For 8 films with (110) faces, the work function and mean nearest-neighbour distance given below were calculated with PBEsol using GPAW 26.7.0.

```
crystal          crystal structure                    film  work function (eV)  mean nearest-neighbour distance (Å)
AlIr(110)                CsCl type                  10.6 Å               5.081                                 2.54
NbMo(110)                CsCl type                   6.8 Å               4.641                                 2.72
AlGaCu(110)           half-Heusler                  10.1 Å               4.630                                 2.48
Cs2WI2Cl4(110)                   –   7 Å, I at the surface               4.309                                 2.69
Zr2Hf2ZnCd(110)                  –  9 Å, Cd at the surface               4.279                                 2.82
TiGa(110)                   P4/mmm                  15.7 Å               4.099                                 2.77
Zr2Cu(110)                  I4/mmm                   9.0 Å               3.905                                 2.74
ScNbGa2(110)                P4/mmm                   4.1 Å               3.705                                 2.79
```

The work function and the mean nearest-neighbour distance tend to move in opposite directions: a larger work function usually means a smaller mean nearest-neighbour distance. Zr2Hf2ZnCd(110) and Zr2Cu(110) go against this tendency: Zr2Hf2ZnCd(110) has the larger work function (4.279 eV against 3.905 eV), yet its mean nearest-neighbour distance, 2.82 Å, is larger than that of Zr2Cu(110), 2.74 Å. AlIr(110) has the largest work function in the table, 5.081 eV, and ScNbGa2(110) the smallest, 3.705 eV.